**Point defects in crystals that contain selenium: outward shift of the neighbours, maximum shift of a host atom, gap between filled and empty levels and defect formation energy**

Using PBEsol as implemented in Quantum ESPRESSO 7.5, the outward shift of the neighbours, maximum shift of a host atom, gap between filled and empty levels and defect formation energy of 12 point defects in crystals that contain selenium were calculated. The results are shown below.

| crystal | crystal structure | defect | mean outward shift of neighbours (Å) | max. shift of a host atom (Å) | gap between filled and empty levels (eV) | defect formation energy (eV) |
|---|---|---|---|---|---|---|
| ZnSe | wurtzite | Se vacancy, cell of 35 atoms | −0.315 | 0.74 | 1.494 | 3.52 |
| Zn2SeS | P3m1 | Zn vacancy (next to 1 S and 3 Se), cell of 35 atoms | −0.173 | 0.20 | 0.000 | 3.20 |
| Cd3Se2S | Cm | S vacancy (site 2 of 2), cell of 23 atoms | −0.203 | 0.84 | 1.096 | 2.71 |
| Ge6Te3SeS2 | P1 | S vacancy (site 1 of 2), cell of 23 atoms | −0.042 | 0.76 | 0.000 | 2.25 |
| Cd2TeSe | R3m | Te vacancy, cell of 27 atoms | −0.400 | 0.79 | 0.846 | 1.98 |
| Hg2SeS | P-4m2 | S vacancy, cell of 31 atoms | −0.017 | 0.76 | 0.320 | 1.34 |
| Sn2PbTe2Se | P3m1 | Sn vacancy (next to 6 Te), cell of 23 atoms | −0.074 | 0.23 | 0.000 | 1.05 |
| Zn4Te2SeS | P-42m | Te-on-S antisite, cell of 32 atoms | 0.241 | 0.24 | 1.004 | 0.68 |
| Cd4Te2SeS | R3m | Te-on-S antisite, cell of 32 atoms | 0.191 | 0.20 | 0.097 | 0.38 |
| Cd2SeS | R3m | Se-on-S antisite, cell of 28 atoms | 0.087 | 0.09 | 0.577 | 0.12 |
| Cd4Se3S | P-43m | S-on-Se antisite, cell of 32 atoms | −0.087 | 0.09 | 0.559 | −0.13 |
| ZnCd5Se3S3 | P3m1 | S-on-Se antisite (site 3 of 3), cell of 36 atoms | −0.089 | 0.10 | 0.610 | −0.21 |

At 3.52 eV, the defect formation energy of the Se vacancy in ZnSe is the highest listed here. The lowest value, −0.21 eV, is that of the S-on-Se antisite in ZnCd5Se3S3. The defect formation energy and the maximum shift of a host atom tend to rise together: a higher defect formation energy usually comes with a larger maximum shift of a host atom. The Zn vacancy in Zn2SeS goes against this trend. Its defect formation energy is higher than that of the S vacancy in Hg2SeS, 3.20 eV against 1.34 eV. Yet its maximum shift of a host atom is smaller, 0.20 Å against 0.76 Å. Among the 6 crystals that contain cadmium, the defect formation energy averages 0.81 eV, while the others average 2.01 eV.